Computed volume per atom and minimum direct gap of crystals that contain magnesium

The following table presents the volume per atom and minimum direct gap of 8 crystals that contain magnesium, as calculated with WC using SIESTA. The mean atomic mass follows from the formula of each compound and is included for reference, not as a calculated result.

```
crystal,mean atomic mass (u),volume per atom (Å³),minimum direct gap (eV)
MgPbTeSe (P3m1),109.5,34.554,1.361
MgCdSe2 (P3m1),73.7,27.586,1.284
MgZnSe2 (P-4m2),61.9,24.963,1.817
MgGeAs2 (I-42d),61.7,25.271,0.520
MgZnCdS3 (P3m1),49.7,22.501,1.785
Mg3ZnF8 (C2/m),24.2,11.358,5.864
Na2Mg2CS (P4mm),23.1,18.355,0.808
MgO (R-3m),20.2,9.642,3.860
```

The table shows a tendency for the volume per atom to increase along with the mean atomic mass, such that crystals with a higher mean atomic mass mostly have a larger volume per atom. A counterexample is provided by MgZnSe2 and MgGeAs2. With a mean atomic mass of 61.9 u, MgZnSe2 exceeds the 61.7 u of MgGeAs2 in this respect, yet its volume per atom is smaller: 24.963 Å³, as opposed to 25.271 Å³ for MgGeAs2. The values of the volume per atom span the interval between 9.642 Å³, found for MgO, and 34.554 Å³, found for MgPbTeSe. Taken as a group, the 3 crystals that contain selenium reach a mean volume per atom of 29.034 Å³. The mean for the rest of the table is 17.425 Å³.